**The maximum gap near the Fermi level and maximum atomic spin moment of point defects in crystals that contain oxygen**

We calculate the maximum gap near the Fermi level and maximum atomic spin moment of 10 point defects in crystals that contain oxygen with PBEsol in CP2K, and the following table reports the results. The crystal structures used here come from an earlier relaxation with PBE.

| crystal | crystal structure | defect | max. gap near the Fermi level (eV) | max. spin moment of an atom (μB) |
|---|---|---|---|---|
| Cr2SiO4 | Fddd | B-doped, cell of 28 atoms | 0.55 | 3.9 |
| ZnCr2O4 | I4_1/amd | H-doped, cell of 28 atoms | 0.39 | 3.3 |
| GeO2 | P3_121 | N-doped, cell of 27 atoms | 1.35 | 1.0 |
| SnSiO4 | C222_1 | H interstitial, cell of 25 atoms | 1.53 | 0.8 |
| YTaO4 | P2_1 | H-doped, cell of 24 atoms | 3.09 | 0.6 |
| TiSi2O6 | C222 | Sb-doped, cell of 36 atoms | 1.84 | 0.5 |
| Mg2GeSnO6 | R3 | Sb-doped, cell of 40 atoms | 1.51 | 0.4 |
| ZnO | P4_2/mnm | Zn vacancy, cell of 31 atoms | 0.80 | 0.3 |
| HfSiO4 | F-43m | Ga-doped, cell of 24 atoms | 4.64 | 0.1 |
| WMoO6 | P4mm | O vacancy (next to 1 Mo), cell of 31 atoms | 0.29 | 0.0 |

Across the table, the maximum atomic spin moment and the maximum gap near the Fermi level vary without a recognizable pattern. The maximum gap near the Fermi level spans a range from 0.29 eV for the O vacancy in WMoO6 to 4.64 eV for Ga-doped HfSiO4.